## Progress table: Fermi velocity and density of states near the Fermi level of crystals of four elements

I have now computed Fermi velocity and density of states near the Fermi level for 8 crystals of four elements with rev-vdW-DF2, running VASP, and the results are collected in the following table. All structures were relaxed beforehand with PBEsol, and I kept them fixed for the calculations reported here. The mean atomic mass column is taken from the formulas and not from any of the runs.

| crystal | mean Fermi velocity (×10⁵ m/s) | DOS within 0.2 eV of the Fermi level (states/eV per atom) | mean atomic mass (u) |
|---|---|---|---|
| NbCoAgRh (Pmmm) | 3.665 | 0.275 | 91 |
| TiWPC (R3m) | 3.882 | 0.527 | 69 |
| MnFeNiPt (P4mm) | 3.340 | 0.808 | 91 |
| CuRuBC (Amm2) | 3.510 | 0.450 | 47 |
| MnHgTeSe (P3m1) | 2.143 | 0.283 | 116 |
| CoNiPtRu (Pmmm) | 2.635 | 1.680 | 103 |
| NbCoAgRu (Pmmm) | 2.759 | 0.697 | 90 |
| MnCoNiPt (Pmmm) | 2.535 | 1.125 | 92 |

I see a general tendency for a higher mean atomic mass to go with a lower Fermi velocity. The trend does not hold for NbCoAgRh and NbCoAgRu. Although the mean atomic mass of NbCoAgRh is higher (91 u compared with 90 u), its Fermi velocity of 3.665 ×10⁵ m/s is higher than the 2.759 ×10⁵ m/s of NbCoAgRu. Among these results, MnHgTeSe has the lowest Fermi velocity (2.143 ×10⁵ m/s) and TiWPC the highest Fermi velocity (3.882 ×10⁵ m/s).